# Worked example: band gaps of crystals that contain selenium

Consider the following 7 crystals that contain selenium. Their band gaps were calculated using VASP at the revPBE level, and the results are given in the table. The mean atomic mass is not a result of the calculations. It follows directly from the chemical formula.

```
crystal,structure,mean atomic mass (u),band gap (eV)
CsSe2N,R-3m,76,0.00
Sn3Se,Cu3Au type,109,0.00
Sn3Se,ReO3 type,109,0.00
Bi2Se3,R-3m,131,0.31
SnSe,rock salt,99,0.38
Pb2Bi2Te2Se3,P-3m1,147,0.44
CdSe,wurtzite,96,0.79
```

The mean atomic mass does not follow the band gap in any obvious way here. Averaged over the 3 crystals that contain tin, the band gap comes to 0.13 eV, compared with 0.39 eV for the rest.